**Computed values for crystals of three elements: volume per atom and formation energy**

For 10 crystals of three elements, we collect here the volume per atom and formation energy as calculated with LDA using SIESTA. Only the mean atomic mass is not computed here. It is fixed by the formula of each crystal.

```
crystal,mean atomic mass (u),volume per atom (Å³),formation energy (eV/atom)
BaMnSb2 (I4/mmm),109,27.982,-0.474
YCI (C2/m),76,23.136,-1.141
Zn6TeSe5 (R3),76,23.125,-0.508
MoSnSe4 (P3m1),88,22.403,-0.289
Ge2SnO6 (C222),40,17.578,-1.581
SiSn5C6 (P31m),58,14.767,0.675
NaAgO (P4/mmm),49,14.467,-0.927
Co2NiSi6 (P-3m1),38,12.386,-0.591
Co3NiSi8 (Pmmm),38,12.377,-0.592
YSc2N3 (Immm),37,11.984,-2.443
```

Of all entries, BaMnSb2 shows the largest volume per atom, 27.982 Å³, and YSc2N3 the smallest, 11.984 Å³. There is a general trend for the mean atomic mass to be higher where the volume per atom is larger. YCI does not fit this tendency: its volume per atom is larger than that of MoSnSe4 (23.136 Å³ against 22.403 Å³), yet its mean atomic mass is lower (76 u against 88 u).

One should expect LDA to give slightly too small volumes, and correspondingly slightly too high densities.